**Electronic permittivity, birefringence and elastic constant C33 of crystals of four elements**

Here 16 crystals of four elements appear with their electronic permittivity, birefringence and elastic constant C33, each computed with PBEsol using VASP.

\begin{tabular}{lrrrr}
\hline
crystal & structure & electronic relative permittivity & birefringence, extraordinary less ordinary index & C33 (GPa) \\
\hline
SiBPN4 & R3 & 3.8 & -0.013 & 358.07 \\
Al2Ga3InN6 & P31m & 5.7 & 0.029 & 349.42 \\
KLaZr2O6 & P4/mmm & 4.8 & -0.030 & 348.41 \\
BaSrTi2O6 & R3m & 6.1 & -0.061 & 268.10 \\
ScAl2BiO6 & R3 & 5.3 & -0.016 & 243.06 \\
Sr2HfTiO6 & P4mm & 5.0 & -0.068 & 230.87 \\
Sr3LiAsO6 & R-3c & 3.8 & -0.037 & 194.65 \\
CaSnB2O6 & R-3 & 3.3 & -0.145 & 138.16 \\
La2HfPbO6 & R-3 & 5.2 & -0.128 & 121.11 \\
La2ZrPbO6 & R-3 & 5.3 & -0.117 & 116.40 \\
NaCNO & R3m & 2.2 & 0.262 & 94.13 \\
K3NaTe2O8 & P-3m1 & 2.8 & 0.022 & 77.65 \\
Sr2BIN2 & R-3m & 4.0 & 0.091 & 72.74 \\
AlGaCdS4 & I-4 & 5.7 & -0.023 & 56.34 \\
CaLi4Se2I2 & P4/mmm & 4.2 & 0.049 & 36.25 \\
Li3TaSe3S & R3m & 3.4 & -0.031 & 14.98 \\
\hline
\end{tabular}

Knowing the birefringence tells us little about the electronic permittivity here. Averaged over the 4 crystals that contain nitrogen, the birefringence is 0.092. The remaining crystals average -0.049. NaCNO has the highest birefringence in the table, 0.262, and CaSnB2O6 the lowest, -0.145.